### Computed Young's modulus and elastic constant C12 of crystals of space group P3m1 that contain phosphorus

For 12 crystals of space group P3m1 that contain phosphorus, the Young's modulus and elastic constant C12 were calculated at the PET-OMAD-S level in UPET 0.3.1. The results are tabulated below.

| crystal | Young's modulus (GPa) | C12 (GPa) |
|---|---|---|
| Tl2Pt4P3I3 | 53.0 | 37.91 |
| Ga2In4Sb5P | 55.9 | 32.80 |
| In6As5P | 68.2 | 37.26 |
| CaMg2BiP | 69.5 | 34.18 |
| AlIn2As2P | 76.1 | 41.08 |
| Mg2ZnAsP | 81.0 | 51.53 |
| Ga3SbAsP | 86.8 | 37.66 |
| Al2Ga2SbP3 | 87.3 | 53.43 |
| Ga3SbP2 | 90.4 | 42.72 |
| Al6As5P | 94.6 | 45.42 |
| Al3In3P2N4 | 114.1 | 87.65 |
| GaB2SbP2 | 164.9 | 61.23 |

The highest Young's modulus in the table belonged to GaB2SbP2, at 164.9 GPa, and the lowest to Tl2Pt4P3I3, at 53.0 GPa. As a rule, where the elastic constant C12 was higher, the Young's modulus was higher too. Tl2Pt4P3I3 and CaMg2BiP went against this trend. Tl2Pt4P3I3 had the higher elastic constant C12 of the two (37.91 GPa against 34.18 GPa), yet its Young's modulus was lower: 53.0 GPa against 69.5 GPa.